Each of the 6 point defects in crystals that contain iridium in the table has its distance to the site's neighbours, maximum atomic spin moment and density of states near the Fermi level from a calculation with PBEsol, run in VASP 6.6.1.

| crystal | crystal structure | defect | mean distance to neighbours (Å) | max. spin moment of an atom (μB) | DOS within 0.4 eV of the Fermi level (states/eV per atom) |
|---|---|---|---|---|---|
| ScIr2 | cubic Laves | Gd-doped, cell of 24 atoms | 3.119 | 6.782 | 0.77 |
| IrRu | WC type | 12.5% Fe | 2.671 | 2.277 | 0.95 |
| Al2Co3Ir3 | P-6m2 | 11.1% Ni | 2.615 | 1.019 | 1.24 |
| Al2CoIr | P4/mmm | 25% Au | 2.613 | 0.561 | 0.37 |
| Al4CoCu2Ir | P4mm | 6.25% Ge | 2.588 | 0.460 | 0.35 |
| Al4Co3Ir | P4/mmm | 16.7% Mn | 2.458 | 0.624 | 0.51 |

Al2Co3Ir3 with 11.1% Ni has the highest density of states near the Fermi level in the table, 1.24 states/eV per atom, and Al4CoCu2Ir with 6.25% Ge has the lowest, at 0.35 states/eV per atom. In general, the density of states near the Fermi level is higher where the maximum atomic spin moment is larger, though not in every case. Compare Gd-doped ScIr2 with Al2Co3Ir3 with 11.1% Ni: a larger maximum atomic spin moment for Gd-doped ScIr2 (6.782 μB against 1.019 μB) comes with a lower density of states near the Fermi level (0.77 states/eV per atom against 1.24 states/eV per atom).